Films with (001) faces that contain oxygen: calculated minimum direct gap and electron affinity

We calculate the minimum direct gap and electron affinity of 8 films with (001) faces that contain oxygen with PBEsol, using VASP, and collect the results in the table below.

```
crystal,crystal structure,film,minimum direct gap (eV),electron affinity (eV)
Na2SO4(001),Fddd,9.3 Å,4.8,2.14
ZrGeO4(001),I4_1/a,13.2 Å,3.9,3.67
NaTaO3(001),Pnma,5.5 Å,3.6,2.61
SiO2(001),rutile,6.7 Å,2.4,4.48
MgSnO3(001),C2/m,18.1 Å,2.0,5.15
SrZnO2(001),Pnma,16.9 Å,2.0,3.39
CdSnO3(001),Pnma,5.5 Å,1.1,5.38
Ge3Sn2O10(001),–,"7 Å, Sn at the surface",0.2,5.52
```

The electron affinity ranges from 2.14 eV for Na2SO4(001) up to 5.52 eV for Ge3Sn2O10(001). You can see a tendency for the electron affinity to be smaller where the minimum direct gap is larger. SiO2(001) does not fit this tendency: its minimum direct gap is larger than that of SrZnO2(001) (2.4 eV against 2.0 eV), yet its electron affinity is larger, 4.48 eV against 3.39 eV.